# Calculated mean nearest-neighbour distance and surface energy for films with (110) faces

Below are 9 films with (110) faces with their mean nearest-neighbour distance and surface energy. Each value was calculated in VASP with PBE.

| crystal | crystal structure | film | mean nearest-neighbour distance (Å) | surface energy (J/m²) |
|---|---|---|---|---|
| NiPdPt2(110) | Pmmm | 4.5 Å | 2.62 | 1.5 |
| InAgSe2(110) | I-42d | 8.8 Å | 2.59 | 0.3 |
| InN(110) | rock salt | 11.7 Å | 2.30 | 1.4 |
| TiAlAgRu(110) | F-43m | 8.9 Å | 2.56 | 1.5 |
| MgSnS2(110) | P4/mmm | 8.4 Å | 2.65 | 0.2 |
| BN(110) | zinc blende | 7.7 Å | 1.52 | 2.8 |
| BP(110) | zinc blende | 20.9 Å | 1.95 | 1.9 |
| HfIrSi2(110) | Pmn2_1 | 9.9 Å | 2.49 | 1.3 |
| NiCu(110) | P4/mmm | 14.2 Å | 2.49 | 1.9 |

- The largest mean nearest-neighbour distance belongs to MgSnS2(110) (2.65 Å). The smallest mean nearest-neighbour distance belongs to BN(110) (1.52 Å).
- In most cases, the surface energy is lower where the mean nearest-neighbour distance is larger. This is a tendency, not a rule.
- The trend does not hold for NiPdPt2(110) and HfIrSi2(110). Mean nearest-neighbour distance: 2.62 Å for NiPdPt2(110), 2.49 Å for HfIrSi2(110). Surface energy: 1.5 J/m² for NiPdPt2(110), 1.3 J/m² for HfIrSi2(110). So NiPdPt2(110) has the larger mean nearest-neighbour distance, but its surface energy is higher.
- Compare NiPdPt2(110) (mean nearest-neighbour distance 2.62 Å, surface energy 1.5 J/m²) with InAgSe2(110) (mean nearest-neighbour distance 2.59 Å, surface energy 0.3 J/m²). The mean nearest-neighbour distance is close, the surface energy is clearly different.